**Crystals that contain tin: band gaps**

I calculated the band gaps of 12 crystals that contain tin with RPBE, using GPAW, and collected the results in the following table. All crystals had first been relaxed with PBE, and these structures were then used for the calculations. The mean atomic mass was not calculated in the runs. It was worked out from the chemical formula.

```
crystal    structure  band gap (eV)  mean atomic mass (u)
Si3SnO8           P3          3.423                    28
Si2GeSnO8         P3          2.891                    31
GeSn3O8        I-42m          0.870                    46
ZnCdSn2O6         R3          1.196                    51
Hf2SiSnO8         P2          3.672                    53
MgSn5O6           Cm          1.207                    59
Hf3SnO8         Pmm2          2.748                    65
CdSnO2        P4/mmm          0.000                    66
Cu6GeSn         Pmm2          0.000                    72
SiGe2Sn        P-4m2          0.000                    73
AuPdSn8         C222          0.000                   125
Ca2Sn3Pb3      P-4m2          0.000                   132
```

I found that a larger band gap usually went together with a lower mean atomic mass. An exception to this was Hf3SnO8: its band gap (2.748 eV) was larger than that of GeSn3O8 (0.870 eV), but its mean atomic mass (65 u) was higher than that of GeSn3O8 (46 u). Splitting the table into the 8 crystals that contain oxygen and the rest gave a mean band gap of 2.001 eV for the first group and 0.000 eV for the second. It should be kept in mind that calculations of this kind cannot tell whether every one of these crystals can be made. Some have only been proposed on paper.